The values in the following table, the densities of 11 crystals that contain tellurium, were obtained from PET-OMAD-S calculations in UPET. The mean atomic mass in the table is not a result of the calculations but follows directly from the formula.

\begin{tabular}{lrrr}
\hline
crystal & structure & density (g/cm³) & mean atomic mass (u) \\
\hline
K2TeBr6 & Fm-3m & 3.792 & 76.1 \\
Mg2Cd2TeSeS2 & Cmm2 & 4.220 & 68.0 \\
Be2Cd3TeS4 & I-4m2 & 4.725 & 61.1 \\
BeCdTeSe & Pmm2 & 5.499 & 82.0 \\
MgGeTe3 & Pm & 5.520 & 95.9 \\
Zn5CdTe5Se & P3m1 & 5.707 & 96.4 \\
BeCd2Te3 & Imm2 & 5.760 & 102.8 \\
MgHgTeSe & R3m & 5.874 & 107.9 \\
Pb2TeS & P-4m2 & 5.989 & 143.5 \\
MgZn3Ge4Te12 & Pm & 6.053 & 102.1 \\
CdPb2Te2S & P-3m1 & 7.894 & 135.7 \\
\hline
\end{tabular}

- Among these crystals, K2TeBr6 has the lowest density, 3.792 g/cm³, and CdPb2Te2S the highest, 7.894 g/cm³.
- Crystals with a higher density tend to have a higher mean atomic mass as well.
- Be2Cd3TeS4 and K2TeBr6 provide a counterexample. The density of Be2Cd3TeS4 is higher (4.725 g/cm³ against 3.792 g/cm³), but the mean atomic mass of Be2Cd3TeS4 is lower (61.1 u against 76.1 u).
- Although the atoms of K2TeBr6 are heavier, it is the less dense of the two, because they take up more room: 33.3 Å³ per atom against 21.5 Å³ for Be2Cd3TeS4. Since density is the mean atomic mass divided by the volume per atom, the larger volume outweighs the heavier mass.
- MgZn3Ge4Te12 and MgHgTeSe also go against the tendency. With 6.053 g/cm³ for MgZn3Ge4Te12 and 5.874 g/cm³ for MgHgTeSe, MgZn3Ge4Te12 has the higher density, and yet its mean atomic mass of 102.1 u is lower than that of MgHgTeSe at 107.9 u.
- Comparing MgHgTeSe with MgZn3Ge4Te12, the heavier atoms of MgHgTeSe would by themselves raise its density, but they occupy more room, 30.5 Å³ per atom against 28.0 Å³. As density is the mean atomic mass over the volume per atom, this difference in volume is what makes MgHgTeSe the less dense of the two.
- Although the density of MgHgTeSe (5.874 g/cm³) is close to that of Pb2TeS (5.989 g/cm³), their mean atomic masses differ clearly: 107.9 u against 143.5 u.